### Computed values of volume per atom, density of states near the Fermi level and density, crystals that contain germanium

This table holds the calculated volume per atom, density of states near the Fermi level and density of 8 crystals that contain germanium. The calculations were done in VASP at the PBEsol level. The mean atomic mass is taken from the formula of each crystal rather than from the calculations.

```
crystal             mean atomic mass (u)  volume per atom (Å³)  DOS within 0.2 eV of the Fermi level (states/eV per atom)  density (g/cm³)
NiAg2GeTe4 (I-42m)                   107                  22.9                                                       0.78            7.773
GePb4C5 (R3m)                         96                  17.1                                                       0.26            9.332
CoPd3Ge2 (Amm2)                       87                  14.4                                                       0.92           10.069
BaGe4 (I4/mmm)                        86                  23.6                                                       0.41            6.013
TiWSi2Ge2 (P4mm)                      72                  14.4                                                       0.34            8.329
Si4GeSn3 (R3m)                        68                  25.3                                                       0.18            4.445
GeS (WC type)                         52                  18.9                                                       0.30            4.595
Si4Ge2SnC3 (P3m1)                     41                  15.2                                                       0.14            4.491
```

Of all crystals here, Si4GeSn3 comes out with the lowest density, 4.445 g/cm³. At the other end is CoPd3Ge2, with 10.069 g/cm³. Crystals with a higher mean atomic mass mostly have a higher density as well. This does not hold for NiAg2GeTe4 and CoPd3Ge2. The mean atomic mass of NiAg2GeTe4 is higher (107 u against 87 u), but its density of 7.773 g/cm³ is lower than the 10.069 g/cm³ of CoPd3Ge2. For NiAg2GeTe4 the atoms are heavier than for CoPd3Ge2, yet the density is lower. The volume per atom explains this: 22.9 Å³ for NiAg2GeTe4 against 14.4 Å³ for CoPd3Ge2. Density is mass over volume per atom, so the larger volume wins. A similar mean atomic mass does not guarantee a similar density. CoPd3Ge2 and BaGe4 have 87 u and 86 u, but 10.069 g/cm³ and 6.013 g/cm³.